Table of lattice parameter a, density, formation energy and density of states near the Fermi level for crystals of space group Pmm2 that contain carbon

This report covers 6 crystals of space group Pmm2 that contain carbon. Their lattice parameter a, density, formation energy and density of states near the Fermi level were obtained from LDA calculations carried out with CP2K.

| crystal | a (Å) | density (g/cm³) | formation energy (eV/atom) | DOS within 0.2 eV of the Fermi level (states/eV per atom) |
|---|---|---|---|---|
| Ge5C3 | 3.324 | 6.12 | 0.5262 | 0.076 |
| Si3GeC4 | 2.570 | 3.93 | 0.4383 | 0.183 |
| Si4GeC3 | 2.786 | 3.50 | 0.3403 | 0.115 |
| Si2GeC | 3.407 | 3.91 | 0.3899 | 0.094 |
| MgInB2C2 | 2.632 | 4.45 | 0.3365 | 0.174 |
| GeSn3C4 | 2.649 | 6.66 | 0.7771 | 0.272 |

Sorted from the largest lattice parameter a to the smallest lattice parameter a, the list starts with Si2GeC at 3.407 Å and ends with Si3GeC4 at 2.570 Å. A smaller lattice parameter a is usually found in the crystals with a higher density of states near the Fermi level, although not in every case. Compare Si2GeC with Ge5C3. Although Si2GeC has a higher density of states near the Fermi level (0.094 states/eV per atom versus 0.076 states/eV per atom), its lattice parameter a is larger (3.407 Å versus 3.324 Å).